Below you'll find elastic constant C33 and formation energy of 12 crystals that contain ruthenium, as calculated with PBEsol in VASP.

| crystal | C33 (GPa) | formation energy (eV/atom) |
|---|---|---|
| AlCoRu (I4mm) | 267.8 | −0.2621 |
| Al5CuRuW (P4/mmm) | 285.9 | −0.3019 |
| TiNiRuSi2 (I-4m2) | 341.3 | −0.6220 |
| Ti3Ru2Mo (P4/mmm) | 368.1 | −0.5274 |
| NiRu (P4/mmm) | 370.6 | 0.1641 |
| Zr2RuN (P6_3/mmc) | 387.5 | −1.0374 |
| NiRu2Si2Ge (P4/mmm) | 399.5 | −0.4630 |
| Ru4Si3Ge (R3) | 399.6 | −0.5959 |
| CoRuSi2 (P4/mmm) | 444.9 | −0.6018 |
| CoNiRu (P3m1) | 459.6 | 0.1605 |
| Pt3Ru5 (P-6m2) | 521.4 | 0.0101 |
| RuO2 (rutile) | 579.0 | −1.1559 |

For these crystals, knowing the elastic constant C33 tells you little about the formation energy. Similar elastic constant C33 doesn't guarantee similar formation energy. For Ti3Ru2Mo and NiRu, the elastic constant C33 is 368.1 GPa and 370.6 GPa, while the formation energy is −0.5274 eV/atom and 0.1641 eV/atom.